## Point defects in crystals that contain tin: calculated distance to the site's neighbours and change in volume per atom

Here I report calculated distance to the site's neighbours and change in volume per atom for 10 point defects in crystals that contain tin. All values come from GFN1-xTB calculations carried out in tblite 0.8.0.

```
crystal	crystal structure	defect	mean distance to neighbours (Å)	change in volume (%)
Si2Sn	P-3m1	As-doped, cell of 24 atoms	2.621	-0.62
Si3Sn	P-4m2	Bi-doped, cell of 32 atoms	2.679	0.45
Si2Ge3Sn	P3m1	B-doped, cell of 36 atoms	2.226	-2.43
Si6SnC	R3m	Sb-doped, cell of 32 atoms	2.720	4.14
SiSn	R3m	25% P	2.584	-5.11
Ge3Sn	P6_3mc	25% Al	2.553	-0.70
Si5GeSn2	R3m	As-doped, cell of 48 atoms	2.569	0.01
SiGe5Sn2	P3m1	12.5% Sb	2.655	0.16
Si4Ge3Sn	Pm	16.7% Bi	2.683	2.97
Si3Ge9Sn4	P3m1	8.33% In	2.670	-0.57
```

In general, the change in volume per atom is larger where the distance to the site's neighbours is larger, although the trend is not strict. An exception is found for As-doped Si2Sn and As-doped Si5GeSn2: the distance to the site's neighbours of As-doped Si2Sn is larger (2.621 Å against 2.569 Å), yet its change in volume per atom is smaller (-0.62 % against 0.01 %). I find the largest change in volume per atom for Sb-doped Si6SnC and the smallest for SiSn with 25% P, at 4.14 % and -5.11 % respectively. SiSn with 25% P and As-doped Si5GeSn2 have nearly the same distance to the site's neighbours (2.584 Å and 2.569 Å) but clearly different changes in volume per atom (-5.11 % and 0.01 %).